For 18 crystals of three elements, the volume per atom, band gap and effective hole mass were calculated with r2SCAN+D3(BJ) in VASP and collected in the table below. Unlike the other columns, the mean atomic mass was derived from the formula rather than calculated.

```
crystal	mean atomic mass (u)	volume per atom (Å³)	band gap (eV)	hole mass (mₑ)
GaB7N8 (Imm2)	16.09	9.7	1.555	0.785
Zn2SO4 (P2/c)	32.40	13.6	3.053	0.691
Ca2PbO4 (Pbam)	50.19	13.7	1.936	1.795
Ge3Sb2O9 (P6_3/m)	43.24	14.8	3.564	1.522
Ba3PbO4 (Amm2)	85.40	20.3	2.213	0.437
Zr2Hf3S10 (C2/m)	69.23	22.4	1.228	0.787
ZrHfS4 (C2/m)	66.33	22.4	1.210	0.789
GaIn3S4 (Cm)	67.80	25.1	1.285	0.364
ZrHf3Se8 (P-1)	104.87	25.2	0.741	0.325
Ga2InSe3 (Cm)	81.86	26.1	1.073	0.274
SiPCl (Cc)	31.50	26.2	0.920	0.411
In8SeS7 (R3m)	76.37	26.9	1.157	0.329
BiSbSe3 (Cm)	113.53	28.1	0.405	0.261
Ga3Te2S (C2/m)	82.74	28.2	1.266	0.490
In8Se7S (R3m)	93.96	29.3	0.828	0.233
HgPbSe2 (R3m)	141.43	32.7	0.787	1.050
RbSnCl3 (cubic perovskite)	62.11	33.1	0.784	0.074
Bi3SbTe6 (Cm)	151.43	34.4	0.573	0.157
```

Crystals with a larger band gap tended to have a smaller volume per atom. Compared with ZrHf3Se8, Ga3Te2S had a larger band gap, 1.266 eV against 0.741 eV, but a larger volume per atom, 28.2 Å³ against 25.2 Å³, contrary to the tendency.

The tendency did not hold for Ge3Sb2O9 and GaB7N8 either. Of the two, Ge3Sb2O9 had the larger band gap (3.564 eV, against 1.555 eV for GaB7N8), and yet the volume per atom of Ge3Sb2O9, 14.8 Å³, was larger than the 9.7 Å³ of GaB7N8. No crystal in the table exceeded Bi3SbTe6 in volume per atom, which came to 34.4 Å³, and none fell below GaB7N8, at 9.7 Å³.